# Crystals that contain gallium: calculated density and volume per atom

We calculated the density and volume per atom of 16 crystals that contain gallium with PBE+D3(BJ) as implemented in CP2K, and the table that follows reports the values obtained. The mean atomic mass is included for comparison. It follows from the formula and is not an outcome of the calculations.

| crystal | structure | density (g/cm³) | mean atomic mass (u) | volume per atom (Å³) |
|---|---|---|---|---|
| GaSb | P4/mmm | 6.694 | 96 | 23.75 |
| AlGaIn2N4 | I-4 | 5.991 | 48 | 13.25 |
| GaAgTe2 | I-42d | 5.875 | 108 | 30.58 |
| GaAgTe2 | Aem2 | 5.835 | 108 | 30.79 |
| GaAlN2 | R-3m | 5.809 | 31 | 8.91 |
| GaInAs2 | Pm | 5.353 | 84 | 25.93 |
| GaCuTeS | I2_12_12_1 | 5.352 | 73 | 22.72 |
| Ga2InAs3 | P6_3mc | 5.301 | 80 | 25.01 |
| AlGaInSb3 | P3m1 | 5.122 | 96 | 31.17 |
| Ga2PN | Cm | 4.883 | 46 | 15.68 |
| AlGaInAs3 | P3m1 | 4.864 | 73 | 24.83 |
| GaAlSb2 | R3m | 4.846 | 85 | 29.15 |
| AlGa3P2N2 | P3m1 | 4.382 | 41 | 15.45 |
| AlGa3B4As4N4 | P-6m2 | 4.231 | 40 | 15.58 |
| AlGaIn2P4 | P1 | 4.081 | 56 | 22.90 |
| Al3Ga2As4P | R3m | 4.077 | 55 | 22.44 |

The volume per atom spans a range from 8.91 Å³ for GaAlN2 up to 31.17 Å³ for AlGaInSb3. Crystals with a larger volume per atom tend to have a higher mean atomic mass as well, although the trend is not strict. An exception to the trend appears when GaInAs2 is compared with GaSb. The volume per atom of GaInAs2, 25.93 Å³, is larger than that of GaSb, 23.75 Å³, and still its mean atomic mass is lower, 84 u against 96 u. If only the 5 crystals that contain nitrogen are considered, the average volume per atom is 13.77 Å³, whereas the other crystals give an average of 26.30 Å³.

Whether every one of these crystals can be made is not something these calculations reveal, and some of them exist only on paper.